**Computed degree of spin polarisation near the Fermi level, density of states near the Fermi level and net spin moment per atom of crystals that contain palladium**

I calculated the degree of spin polarisation near the Fermi level, density of states near the Fermi level and net spin moment per atom of 11 crystals that contain palladium with WC in FLEUR MaX-R8.1. The results are in the table. Before these calculations, the structures were relaxed with PBEsol, a different method. The mean atomic masses are taken from the formulas and were not calculated.

```
crystal      structure  degree of spin polarisation (%)  mean atomic mass (u)  DOS within 0.2 eV of the Fermi level (states/eV per atom)  net moment per atom (μB)
MnPd3       Cu3Au type                              4.5                  93.5                                                        1.0                      1.09
Ni2Pd             Immm                             80.3                  74.6                                                        1.6                      0.55
Fe2CoPd         I4/mmm                             58.2                  69.3                                                        0.9                      1.80
CoPd            P4/mmm                             75.1                  82.7                                                        1.2                      1.11
PdRuSi           P-62m                              8.1                  78.5                                                        0.9                      0.09
Co3Pd3Pt2         P4mm                             35.7                 110.8                                                        1.0                      0.88
Co2PdPt         P2_1/m                             67.0                 104.8                                                        1.1                      1.07
MnFePdPt          Pmm2                             39.9                 103.1                                                        0.9                      1.82
FePd3             R-3m                             24.3                  93.8                                                        1.0                      0.95
Co4CuPdPt2        P2/m                             68.3                  99.5                                                        1.1                      0.99
Fe2CoPd           Pmmm                             67.3                  69.3                                                        1.0                      1.83
```

Of the crystals in the table, Fe2CoPd (Pmmm) has the largest net spin moment per atom, 1.83 μB, and PdRuSi the smallest net spin moment per atom, 0.09 μB. I see no clear link between the density of states near the Fermi level and the net spin moment per atom here. Of the crystals, 4 contain iron. Their mean net spin moment per atom is 1.60 μB, that of the others 0.83 μB.